Calculated values, r2SCAN in the unnamed plane-wave code: basal-plane Drude plasma energy, mean nearest-neighbour distance, phonon-limited resistivity at 300 K and electron mean free path at 300 K for 8 crystals that contain nickel, one row per crystal.

| crystal | structure | basal-plane Drude plasma energy (eV) | mean nearest-neighbour distance (Å) | resistivity from phonons at 300 K (μΩ cm) | electron mean free path at 300 K (nm) |
|---|---|---|---|---|---|
| Ni2Pt2SiGe | P4mm | 3.806 | 2.3437 | 10.6 | 28 |
| HfNi2Si2 | I4/mmm | 4.776 | 2.3712 | 12.1 | 9 |
| AlNi | WC type | 4.889 | 2.4642 | 4.6 | 23 |
| CaNi2Ge2 | I4/mmm | 5.364 | 2.5035 | 18.4 | 6 |
| Al3NiCuRu | P4mm | 5.582 | 2.5245 | 12.7 | 11 |
| NiSn | NiAs type | 7.853 | 2.5627 | 6.3 | 15 |
| NiTe | NiAs type | 5.312 | 2.6513 | 19.2 | 5 |
| Zr2Ni | I4/mcm | 3.285 | 2.7077 | 83.5 | 2 |

Of all rows, Zr2Ni shows the largest mean nearest-neighbour distance, at 2.7077 Å. The smallest mean nearest-neighbour distance belongs to Ni2Pt2SiGe, at 2.3437 Å. The mean nearest-neighbour distance and the electron mean free path at 300 K tend to move in opposite directions in this table, although a few rows break the pattern. NiSn and HfNi2Si2 do not fit the trend: mean nearest-neighbour distance 2.5627 Å against 2.3712 Å, yet electron mean free path at 300 K 15 nm against 9 nm, so the electron mean free path at 300 K of NiSn is longer.